Listed below are the elastic constant C11, shear modulus and minimum optical phonon frequency of 18 crystals that contain cadmium, as calculated with MACE-MPA-0 using MACE.

| crystal | structure | C11 (GPa) | shear modulus (GPa) | min. optical phonon at Γ (cm⁻¹) |
|---|---|---|---|---|
| Mg2ZnCdO4 | P4/mmm | 221.72 | 68.7 | 100.4 |
| CdNi3C | Pm-3m | 275.36 | 64.1 | 113.9 |
| ZrCdB2O6 | R-3 | 247.32 | 53.1 | 119.6 |
| TiCdTeO2 | P4/mmm | 286.07 | 44.4 | -337.1 |
| ZnCdGePbO6 | R3 | 245.52 | 38.9 | 92.7 |
| CaZn5CdFe5 | P3m1 | 121.06 | 38.0 | 36.0 |
| CdCo | P6/mmm | 145.80 | 31.1 | -58.5 |
| Sr2CdOsO6 | Fm-3m | 202.06 | 29.8 | -188.8 |
| Cd6SeS5 | P-3m1 | 106.70 | 29.6 | 35.5 |
| Cd7Se5S2 | R-3m | 95.41 | 27.2 | 23.5 |
| MgZnCdSe3 | P3m1 | 96.85 | 26.8 | 35.4 |
| CdSnS2 | P4/mmm | 84.01 | 21.6 | 26.9 |
| ZnCd2HgO4 | P3m1 | 107.94 | 17.4 | 20.8 |
| Cd2AgH3O | P4/mmm | 109.82 | 16.5 | -296.1 |
| CdPb2Te3 | P-3m1 | 58.49 | 15.5 | 32.6 |
| BaCd3Te4 | Pm-3m | 69.23 | 15.4 | -53.6 |
| CdS | wurtzite | 70.68 | 14.7 | 40.0 |
| CdCu3O4 | P3m1 | 131.38 | 14.1 | 33.7 |

The elastic constants C11 and shear moduli in the table are broadly correlated: crystals with a higher elastic constant C11 mostly show a higher shear modulus. One deviation from the trend is found when CdCu3O4 is compared with Cd7Se5S2: with a higher elastic constant C11 (131.38 GPa against 95.41 GPa), CdCu3O4 nevertheless has a shear modulus that is lower (14.1 GPa against 27.2 GPa). Of the crystals listed, TiCdTeO2 has the highest elastic constant C11 (286.07 GPa) and CdPb2Te3 the lowest elastic constant C11 (58.49 GPa). The phonon frequencies are tabulated with imaginary modes given as negative numbers. If one of these occurs, the structure is not stable in this form.